**Calculated density and lattice parameter a for crystals with the rock-salt structure**

For 8 crystals with the rock-salt structure I calculated the density and lattice parameter a with PBEsol+D3(BJ)+ATM in GPAW. The results are in the table that follows. Mean atomic mass is fixed by the formula, so it is not a result of these calculations.

| crystal | mean atomic mass (u) | density (g/cm³) | a (Å) |
|---|---|---|---|
| LiH | 4.0 | 0.89 | 3.90 |
| LiCl | 21.2 | 2.26 | 4.99 |
| MgS | 28.2 | 2.78 | 5.13 |
| TiC | 29.9 | 5.11 | 4.27 |
| KCl | 37.3 | 2.15 | 6.13 |
| NiO | 37.3 | 7.04 | 4.13 |
| KI | 83.0 | 3.42 | 6.86 |
| SnTe | 123.2 | 6.89 | 6.19 |

I see a tendency for the lattice parameter a to follow the mean atomic mass: where the mean atomic mass is higher, the lattice parameter a is mostly larger too. Not every crystal fits. Compared with MgS, NiO has a higher mean atomic mass (37.3 u versus 28.2 u) but a smaller lattice parameter a (4.13 Å versus 5.13 Å). The lattice parameter a ranges from 3.90 Å for LiH to 6.86 Å for KI.